### Table of calculated longitudinal speed of sound, Young's modulus, mean nearest-neighbour distance and elastic constant C12 for crystals with the Heusler structure

The longitudinal speed of sound, Young's modulus, mean nearest-neighbour distance and elastic constant C12 reported here for 8 crystals with the Heusler structure are calculated values. They were obtained with Quantum ESPRESSO, using PBE.

| crystal | longitudinal speed of sound (km/s) | Young's modulus (GPa) | mean nearest-neighbour distance (Å) | C12 (GPa) |
|---|---|---|---|---|
| TiBeCo2 | 7.09 | 270.4 | 2.42 | 125.88 |
| TiNbRu2 | 5.83 | 184.1 | 2.71 | 190.04 |
| TiCo2Sn | 5.65 | 197.4 | 2.64 | 129.95 |
| TiTaRu2 | 5.34 | 200.1 | 2.71 | 196.56 |
| Ta2OsMo | 5.21 | 345.5 | 2.77 | 150.70 |
| Ta2OsW | 4.94 | 345.6 | 2.78 | 165.16 |
| LiIn2Ir | 3.91 | 104.7 | 2.83 | 92.60 |
| LiIn2Pd | 3.63 | 69.5 | 2.87 | 61.10 |

Of the crystals listed, LiIn2Pd has the largest mean nearest-neighbour distance (2.87 Å) and TiBeCo2 the smallest mean nearest-neighbour distance (2.42 Å). Where the mean nearest-neighbour distance is larger, the longitudinal speed of sound is mostly lower. Counter to this tendency, the longitudinal speed of sound of TiNbRu2 (5.83 km/s) is higher than that of TiCo2Sn (5.65 km/s), even though the mean nearest-neighbour distance of TiNbRu2 is larger (2.71 Å vs 2.64 Å).